### Films that contain indium: electron affinity, ionisation energy and band gap

The electron affinity, ionisation energy and band gap given here for 6 films that contain indium are computed values. They come from SCAN calculations carried out with GPAW. Before these calculations, all structures had been relaxed with PBEsol.

| crystal | crystal structure | film | electron affinity (eV) | ionisation energy (eV) | band gap (eV) |
|---|---|---|---|---|---|
| Al2InAs3(100) | I-4m2 | 4.1 Å | 3.679 | 5.5 | 1.8 |
| AlGaInAs3(100) | Imm2 | 8.2 Å | 4.022 | 5.2 | 1.2 |
| GaIn2P3(100) | I-4m2 | 10.1 Å | 4.202 | 5.4 | 1.2 |
| GaIn2As3(100) | I-4m2 | 8.4 Å | 3.968 | 5.1 | 1.1 |
| Ga2InN3(10-10) | – | 8 Å, In at the surface | 4.420 | 5.0 | 0.6 |
| SrInP(001) | – | 9 Å, In at the surface | 4.614 | 4.9 | 0.3 |

The band gap of Al2InAs3(100) is the largest in this set, at 1.8 eV. At the other end, SrInP(001) has a band gap of 0.3 eV. Sorting by band gap roughly sorts the crystals by ionisation energy as well. Where the band gap is larger, the ionisation energy is usually higher. The 3 crystals that contain arsenic have a mean band gap of 1.4 eV. For the others, the mean is 0.7 eV.